Computed values of volume per atom and density across crystals of space group I4/mmm

Calculations with HSE06 in the unnamed code were carried out for 9 crystals of space group I4/mmm. The table gives the resulting volume per atom and density. Unlike the other columns, the mean atomic mass is derived from the formula alone and was not calculated.

| crystal | volume per atom (Å³) | density (g/cm³) | mean atomic mass (u) |
|---|---|---|---|
| Sc2AlN3 | 10.4 | 4.22 | 26.5 |
| Sc2CuO4 | 10.6 | 4.88 | 31.1 |
| Sc2InN3 | 11.7 | 5.82 | 41.1 |
| Ga | 18.5 | 6.27 | 69.7 |
| Ga7In | 19.6 | 6.38 | 75.4 |
| ZrNi2Si2 | 13.5 | 6.51 | 53.0 |
| La2CuO4 | 14.3 | 6.72 | 57.9 |
| In | 26.6 | 7.16 | 114.8 |
| WSi2 | 13.4 | 9.94 | 80.0 |

The highest density in the table belongs to WSi2 (9.94 g/cm³), the lowest to Sc2AlN3 (4.22 g/cm³). As a rule, the crystals whose mean atomic mass is higher are also those whose density is higher. The tendency is not without exceptions. One departure from the trend concerns Ga and ZrNi2Si2. With a mean atomic mass of 69.7 u, Ga lies above ZrNi2Si2 at 53.0 u, but its density, 6.27 g/cm³, is lower than that of ZrNi2Si2, 6.51 g/cm³. Density is the mean atomic mass divided by the volume per atom. The volume per atom of Ga is 18.5 Å³, against 13.5 Å³ for ZrNi2Si2, and this difference outweighs the greater atomic mass of Ga.